## Net spin moment per atom and density calculated for crystals that contain iridium

The following table reports calculated net spin moment per atom and density for 18 crystals that contain iridium, obtained with PBEsol in VASP. The mean atomic mass is determined by the composition and is therefore not an outcome of the calculations.

| crystal | structure | net moment per atom (μB) | mean atomic mass (u) | density (g/cm³) |
|---|---|---|---|---|
| NiAgIr6 | P-6m2 | 0.26 | 164.99 | 19.518 |
| GdIr3 | Cu3Au type | 1.69 | 183.48 | 18.779 |
| Fe2PtIr | P4/mmm | 0.00 | 124.75 | 15.893 |
| Co5Ir3 | Cmm2 | 0.83 | 108.92 | 15.278 |
| TaIr2MoSi2 | Pmn2_1 | 0.09 | 119.58 | 13.884 |
| TaIr2MoSi2 | Pmc2_1 | 0.08 | 119.58 | 13.878 |
| CoIrSi | Pm | 0.09 | 93.08 | 12.913 |
| Ga2CoIr | P4/mmm | 0.08 | 97.65 | 12.654 |
| Co5Ir | Cmmm | 1.32 | 81.15 | 12.212 |
| MnIrSb | half-Heusler | 1.00 | 122.97 | 11.175 |
| Co6Ir | Cmcm | 1.48 | 77.97 | 11.038 |
| Y2MnIrPb2 | P-4m2 | 0.62 | 139.90 | 10.192 |
| Ir2WMoO8 | P-1 | 0.10 | 66.02 | 9.941 |
| IrMoO4 | P2_1/c | 0.16 | 58.69 | 8.915 |
| Al4CoCu2Ir | P4mm | 0.06 | 60.77 | 7.995 |
| Ba2SrIrO6 | Fm-3m | 0.27 | 65.05 | 6.992 |
| Al5Cu2IrRu | Pmm2 | 0.07 | 61.70 | 6.348 |
| CuIrF8 | Imm2 | 0.20 | 40.77 | 5.085 |

Among the crystals considered, GdIr3 has the largest net spin moment per atom (1.69 μB), whereas Fe2PtIr has the smallest net spin moment per atom (0.00 μB). Within this set, the net spin moment per atom and the mean atomic mass show no clear relation to each other.